Below are the formation energy and mean nearest-neighbour distance of 8 crystals that contain barium. None of these values is measured: each was calculated with SevenNet-l3i5, using SevenNet.

```
crystal              formation energy (eV/atom)  mean nearest-neighbour distance (Å)
BaZrAl2O6 (P4/mmm)                      -2.8406                               2.0184
Ba3Ti2SnO9 (P4/mmm)                     -2.7810                               2.1870
BaSrZrSnO6 (I-4)                        -2.7281                               2.2262
Ba2HfPbO6 (P4/mmm)                      -2.5319                               2.2877
Ba3SrSn4O12 (Im-3m)                     -2.1806                               2.2557
BaRuO3 (P6_3/mmc)                       -1.7669                               2.1986
Ba4Sb2O (I4/mmm)                        -1.5262                               3.0521
BaNa4CS (P-6m2)                          0.0910                               2.7294
```

Of the crystals in the table, Ba4Sb2O has the largest mean nearest-neighbour distance (3.0521 Å) and BaZrAl2O6 the smallest mean nearest-neighbour distance (2.0184 Å). There is a general tendency for the mean nearest-neighbour distance to rise with the formation energy: a higher formation energy mostly goes with a larger mean nearest-neighbour distance. The trend does not hold everywhere. Compare BaRuO3 and Ba2HfPbO6, with a formation energy of -1.7669 eV/atom and -2.5319 eV/atom respectively. Although BaRuO3 has the higher formation energy, its mean nearest-neighbour distance of 2.1986 Å is smaller than the 2.2877 Å found for Ba2HfPbO6.